Films that contain nitrogen: electron affinity, ionisation energy and band gap

Calculations with GPAW at the PBEsol+D3(BJ) level furnish the electron affinity, ionisation energy and band gap of the 6 films that contain nitrogen collected in the following table. The calculations start from structures that had been relaxed with PBE.

\begin{tabular}{lrrrrr}
\hline
crystal & crystal structure & film & electron affinity (eV) & ionisation energy (eV) & band gap (eV) \\
\hline
Ca2NF(11-20) & R-3m & 7.1 Å & 2.0 & 2.92 & 0.97 \\
ZnSiN2(11-20) & R3m & 6.1 Å & 4.3 & 5.72 & 1.41 \\
GaN(110) & zinc blende & 6.4 Å & 4.3 & 5.89 & 1.55 \\
HgGeAsN(11-20) & P3m1 & 3.9 Å & 3.6 & 5.19 & 1.61 \\
GaAlN2(11-20) & P3m1 & 9.5 Å & 3.6 & 5.89 & 2.25 \\
AlN(10-10) & wurtzite & 8.1 Å & 3.1 & 5.68 & 2.53 \\
\hline
\end{tabular}

A similar ionisation energy does not guarantee a similar electron affinity: ZnSiN2(11-20) (5.72 eV) and AlN(10-10) (5.68 eV) have electron affinities of 4.3 eV and 3.1 eV respectively. There is a general tendency for the electron affinity to be larger in those crystals whose ionisation energy is higher. Compare GaAlN2(11-20) with ZnSiN2(11-20). With 5.89 eV against 5.72 eV, GaAlN2(11-20) has a higher ionisation energy, yet its electron affinity of 3.6 eV is smaller than the 4.3 eV of ZnSiN2(11-20).